**Calculated minimum direct gap, electron affinity and ionisation energy of films that contain aluminium**

The data set covers 8 films that contain aluminium. For each of them the minimum direct gap, electron affinity and ionisation energy were calculated in CP2K with PBE+D3(BJ), and the results are listed in the table. Structural relaxation was done in a separate, earlier step with PBEsol, and the values here were computed on the resulting structures.

<table>
<tr><th>crystal</th><th>crystal structure</th><th>film</th><th>minimum direct gap (eV)</th><th>electron affinity (eV)</th><th>ionisation energy (eV)</th></tr>
<tr><td>Al2O3(001)</td><td>C2/m</td><td>5.5 Å</td><td>3.1</td><td>3.682</td><td>6.79</td></tr>
<tr><td>Al3AsP2(100)</td><td>Imm2</td><td>3.9 Å</td><td>2.4</td><td>3.914</td><td>6.12</td></tr>
<tr><td>Al2GaInO6(10-10)</td><td>P-3m1</td><td>11.0 Å</td><td>1.7</td><td>4.345</td><td>6.01</td></tr>
<tr><td>Al4SbAsP2(11-20)</td><td>R3m</td><td>4.0 Å</td><td>2.0</td><td>3.764</td><td>5.71</td></tr>
<tr><td>AlN(10-10)</td><td>wurtzite</td><td>8.1 Å</td><td>2.6</td><td>3.147</td><td>5.71</td></tr>
<tr><td>AlGa4P5(100)</td><td>I-4m2</td><td>3.9 Å</td><td>2.0</td><td>3.748</td><td>5.70</td></tr>
<tr><td>Al2PN(11-20)</td><td>R3m</td><td>6.9 Å</td><td>1.4</td><td>4.008</td><td>5.38</td></tr>
<tr><td>AlGaInP3(010)</td><td>Imm2</td><td>5.9 Å</td><td>0.8</td><td>4.923</td><td>5.33</td></tr>
</table>

Of all entries, AlGaInP3(010) has the largest electron affinity, at 4.923 eV, while AlN(10-10) has the smallest electron affinity, at 3.147 eV. A larger minimum direct gap mostly goes together with a smaller electron affinity in this set, with some exceptions. One departure from this trend is Al3AsP2(100): its minimum direct gap of 2.4 eV is larger than that of AlGa4P5(100) (2.0 eV), yet its electron affinity, 3.914 eV, is larger than the 3.748 eV of AlGa4P5(100). Averaged over the 3 crystals that contain gallium, the electron affinity is 4.339 eV. For the remaining crystals the mean is 3.703 eV.